Results for crystals with the cubic perovskite structure: lattice parameter a and density

The table below lists the lattice parameter a and density of 6 crystals with the cubic perovskite structure, which I calculated with MACE-MPA-0 in MACE 0.3.16.

| crystal | a (Å) | density (g/cm³) |
|---|---|---|
| BaPbO3 | 4.35 | 7.911 |
| SrPbO3 | 4.29 | 7.227 |
| MgTaO3 | 3.99 | 6.632 |
| CaPbO3 | 4.24 | 6.433 |
| MgPbO3 | 4.17 | 6.378 |
| AgNbO3 | 4.03 | 6.304 |

The density ranges from 6.304 g/cm³ for AgNbO3 up to 7.911 g/cm³ for BaPbO3. If I compare two crystals from the table, the one with the larger lattice parameter a more often than not has the higher density.

Compare MgPbO3 and MgTaO3. The lattice parameter a is 4.17 Å for MgPbO3 and 3.99 Å for MgTaO3, the density 6.378 g/cm³ and 6.632 g/cm³. Here the crystal with the larger lattice parameter a has the lower density, contrary to the trend. Going down the group in the series MgPbO3 6.378 g/cm³, CaPbO3 6.433 g/cm³, SrPbO3 7.227 g/cm³, BaPbO3 7.911 g/cm³, the density rises at every step.